For 6 point defects in crystals that contain cobalt, the maximum atomic spin moment, change in volume per atom and distance to the site's neighbours were calculated with GPAW 26.7.0 at the WC level. The results are given in the table.

```
crystal	crystal structure	defect	max. spin moment of an atom (μB)	change in volume (%)	mean distance to neighbours (Å)
YCo2	cubic Laves	25% Sr	1.065	2.841	3.0175
CoPt	P4/mmm	25% Ir	1.751	-1.167	2.6345
Co2Ir	P-3m1	25% Ni, −0.8% biaxial strain in the (0001) plane	1.733	-1.321	2.5594
FeCo	CsCl type	12.5% Sc	2.557	3.526	2.5284
FeCo5	P-6m2	20% Al	2.275	4.015	2.5025
NaCoF4	Cmmm	25% O	1.972	-2.049	1.6256
```

Where the maximum atomic spin moment is larger, the distance to the site's neighbours is mostly smaller. FeCo with 12.5% Sc goes against this: its maximum atomic spin moment is larger than that of NaCoF4 with 25% O (2.557 μB against 1.972 μB), yet its distance to the site's neighbours is larger (2.5284 Å against 1.6256 Å). The largest distance to the site's neighbours in the table is found for YCo2 with 25% Sr (3.0175 Å), and the smallest for NaCoF4 with 25% O (1.6256 Å).